**Young's modulus and lattice parameter a in crystals of space group Pmn2_1**

I calculated the Young's modulus and lattice parameter a of 6 crystals of space group Pmn2_1 with rVV10, using the unnamed plane-wave code, and the table lists the results.

```
crystal  Young's modulus (GPa)  a (Å)
SnO                      29.74  3.409
MoTeSe                   56.30  3.434
Ge2BrN                   43.98  3.512
WMoO6                   116.36  3.745
GeSnS2                   46.30  3.896
GeSnSe2                  38.26  4.085
```

Of the crystals listed, GeSnSe2 has the largest lattice parameter a, 4.085 Å, and SnO the smallest, 3.409 Å. Sorting the crystals by Young's modulus brings no clear order into their lattice parameter a. The 3 crystals that contain germanium have a mean lattice parameter a of 3.831 Å. The others average 3.529 Å.